# Crystals of space group Cm: calculated band gap and density

Gathered in the table are 7 crystals of space group Cm, together with their band gap and density as calculated with SIESTA using LDA.

| crystal | band gap (eV) | density (g/cm³) |
|---|---|---|
| Ta2PdBr3N3 | 0.450 | 8.008 |
| Ga6Sb2As3P | 0.000 | 6.276 |
| Ga2In4Sb3P3 | 0.000 | 5.384 |
| Al2GaIn3Sb6 | 0.162 | 5.315 |
| GaAlSb2 | 0.482 | 4.960 |
| Zr2TiGeO8 | 3.199 | 4.647 |
| AlBAs2 | 0.000 | 4.186 |

AlBAs2 has the lowest density in the table, 4.186 g/cm³, whereas that of Ta2PdBr3N3, 8.008 g/cm³, is the highest. No consistent connection between the density and the band gap emerges from these data. The 3 crystals that contain aluminium have a mean density of 4.820 g/cm³, compared with 6.079 g/cm³ for the remainder.